Below we give the band gap, density and volume per atom for 16 crystals that contain magnesium, as calculated with r2SCAN in VASP 6.6.1. The mean atomic mass column reflects the composition only and is not a result of the calculations.

| crystal | mean atomic mass (u) | band gap (eV) | density (g/cm³) | volume per atom (Å³) |
|---|---|---|---|---|
| MgGaAu (P-62m) | 97.00 | 0.0 | 9.14 | 17.63 |
| YMgAu (P-62m) | 103.39 | 0.0 | 7.76 | 22.13 |
| MgSn2PbTe4 (Cmmm) | 122.42 | 0.0 | 6.47 | 31.43 |
| MgGeSb2 (R-3m) | 85.11 | 0.0 | 5.67 | 24.93 |
| YMgAg (P-62m) | 73.69 | 0.0 | 5.23 | 23.39 |
| MgTiInC (P-6m2) | 49.75 | 0.0 | 5.08 | 16.25 |
| MgZnSn2As4 (I-42m) | 78.35 | 0.2 | 4.94 | 26.36 |
| MgZnCd2Se4 (Pm) | 78.80 | 1.5 | 4.92 | 26.62 |
| Mg2Cd2Te3Se (Cm) | 91.90 | 1.8 | 4.68 | 32.64 |
| Mg3Se2S (P-3m1) | 43.82 | 2.5 | 3.75 | 19.41 |
| Mg2Ge (P4/nmm) | 40.41 | 0.0 | 3.32 | 20.21 |
| Mg3ZnBe2Cd2S8 (P2) | 39.85 | 3.2 | 3.22 | 20.53 |
| MgVO3 (Cmcm) | 24.65 | 1.8 | 2.95 | 13.86 |
| Mg3ZnSeS3 (Cm) | 39.18 | 3.2 | 2.87 | 22.66 |
| Mg3PN (Pm-3m) | 23.58 | 2.2 | 2.75 | 14.24 |
| Mg3ZnCl8 (P1) | 35.16 | 5.6 | 2.13 | 27.44 |

The density and the mean atomic mass follow a common trend: where the density is higher, the mean atomic mass is usually higher too. Compared with Mg2Cd2Te3Se, YMgAg has a higher density (5.23 g/cm³ against 4.68 g/cm³), yet a lower mean atomic mass (73.69 u against 91.90 u), contrary to the trend. Density is the mean atomic mass divided by the volume per atom. In Mg2Cd2Te3Se each atom occupies 32.64 Å³, against 23.39 Å³ in YMgAg, and this more than compensates for the heavier atoms, so Mg2Cd2Te3Se is the less dense crystal. MgGaAu has the highest density in the table (9.14 g/cm³), and Mg3ZnCl8 has the lowest density (2.13 g/cm³).